## Computed change in volume per atom and distance to the site's neighbours for point defects in crystals that contain sulfur

Calculations with PBE+D3(BJ) in VASP 6.6.1 gave the change in volume per atom and distance to the site's neighbours of 9 point defects in crystals that contain sulfur, which are collected in the table below.

```
crystal	crystal structure	defect	change in volume (%)	mean distance to neighbours (Å)
In4TeSeS2	R3m	Sb-doped, cell of 32 atoms	-0.792	2.838
MoSeS	P6_3mc	Bi-doped, cell of 24 atoms	3.851	2.848
SnSeS	P3m1	12.5% Sb	0.143	2.745
PtSnSe2S2	P3m1	Ga-doped, cell of 24 atoms	-4.318	2.555
Hf3Se5S	P3m1	5% As	-0.857	2.650
HfSeS	P3m1	Zr-doped, cell of 27 atoms	0.115	2.621
ZrHfSeS3	Pm	P-doped, cell of 24 atoms	-1.215	2.557
NbMoS4	P-6m2	6.25% Bi	2.114	2.944
MoSnS4	Pmmn	Br-doped, cell of 24 atoms	3.431	2.783
```

Crystals with a larger change in volume per atom tended to have a larger distance to the site's neighbours as well. One exception was SnSeS with 12.5% Sb, whose change in volume per atom of 0.143 % was larger than the −0.792 % of Sb-doped In4TeSeS2, while its distance to the site's neighbours, 2.745 Å, was smaller than that of Sb-doped In4TeSeS2, 2.838 Å. For the 3 crystals in the table that contain molybdenum, the change in volume per atom averaged 3.132 %. The remaining crystals averaged −1.154 %. Of the crystals in the table, Bi-doped MoSeS had the largest change in volume per atom, at 3.851 %, and Ga-doped PtSnSe2S2 the smallest, at −4.318 %.